Band gaps of crystals of space group R32 that contain oxygen

I ran PBEsol calculations in CP2K for 17 crystals of space group R32 that contain oxygen, and the table collects the resulting band gaps. For the structures themselves, a relaxation with PBE was done first, and these calculations start from it. Unlike the other columns, the mean atomic mass does not depend on the calculations. It is given by the formula.

| crystal | band gap (eV) | mean atomic mass (u) |
|---|---|---|
| ZrAl2PbO6 | 2.1 | 44.84 |
| SrAl2PbO6 | 0.0 | 44.48 |
| CaHfAl2O6 | 3.9 | 36.85 |
| LaSc2SbO6 | 1.1 | 44.66 |
| SrSc2NbO6 | 0.0 | 36.64 |
| ZrTi2PbO6 | 0.0 | 49.02 |
| SrHfAl2O6 | 3.7 | 41.61 |
| LaLuSc2O6 | 3.7 | 49.98 |
| LaYSc2O6 | 3.9 | 41.37 |
| LaYAl2O6 | 4.6 | 37.78 |
| Ti2SnPbO6 | 1.0 | 51.76 |
| SrAl2SnO6 | 0.7 | 35.63 |
| LaYGa2O6 | 3.3 | 46.33 |
| SrNbAl2O6 | 0.0 | 33.05 |
| SrZrAl2O6 | 3.5 | 32.88 |
| SrTiAl2O6 | 1.9 | 28.54 |
| CaHfRu2O6 | 0.0 | 51.67 |

In this table there is no clear relation between the mean atomic mass and the band gap.